Here we collect density of states near the Fermi level and change in volume per atom of 9 point defects in crystals that contain sulfur, each value calculated with LDA using CP2K.

```
crystal    crystal structure                                             defect  DOS within 0.4 eV of the Fermi level (states/eV per atom)  change in volume (%)
TiS2               CdI2 type   16.7% Sc, +3% biaxial strain in the (0001) plane                                                      0.232                −0.482
GeSeS                  P-3m1                                           4.17% In                                                      0.232                 0.593
SnTeS                   P3m1                                           8.33% Ga                                                      0.325                 1.483
TiMoSe2S2               P3m1                         Br-doped, cell of 24 atoms                                                      0.327                 2.074
TiMoSeS3                P3m1                         Sb-doped, cell of 24 atoms                                                      0.341                 3.684
MoTeS                     Pm                                           12.5% Bi                                                      0.417                −0.075
Co2CuS4               spinel                                             25% Si                                                      0.451                 2.214
TeS3                   Im-3m                          I-doped, cell of 32 atoms                                                      0.583                 0.847
NiS                NiAs type  8.33% P, −1.5% biaxial strain in the (0001) plane                                                      0.647                −0.232
```

The change in volume per atom is largest for Sb-doped TiMoSeS3 (3.684 %) and smallest for TiS2 with 16.7% Sc (−0.482 %). For this set, knowing the density of states near the Fermi level tells us little about the change in volume per atom. Averaged over the 3 crystals that contain selenium, the change in volume per atom is 2.117 %, against 0.626 % for the rest.